This table presents the band gap, density and formation energy of 7 crystals of four elements. The values were computed with r2SCAN using the unnamed code.

| crystal | structure | band gap (eV) | density (g/cm³) | formation energy (eV/atom) |
|---|---|---|---|---|
| BaTi2PbO6 | P4/mmm | 2.2 | 7.1 | -2.962 |
| Al2GaAsN2 | Imm2 | 0.0 | 4.5 | -0.822 |
| Mg2CdHg3S6 | Cm | 1.0 | 5.3 | -0.800 |
| AlGa4As2P3 | R3m | 1.6 | 4.3 | -0.531 |
| Li4Ag2BiSb | P-4m2 | 0.0 | 6.3 | -0.445 |
| CuAg3Au2Sn2 | Pm | 0.0 | 11.7 | 0.002 |
| Sc2GaB3Sb6 | P3m1 | 0.0 | 5.5 | 0.179 |

Knowing the density of a crystal in the table gives little indication of its formation energy. The density is highest for CuAg3Au2Sn2, with 11.7 g/cm³, and lowest for AlGa4As2P3, with 4.3 g/cm³. A mean density of 4.8 g/cm³ is found for the 3 entries that contain gallium, against 7.6 g/cm³ for the rest of the table. Whether each of these crystals can actually be made is not settled by such calculations, and some are known only on paper.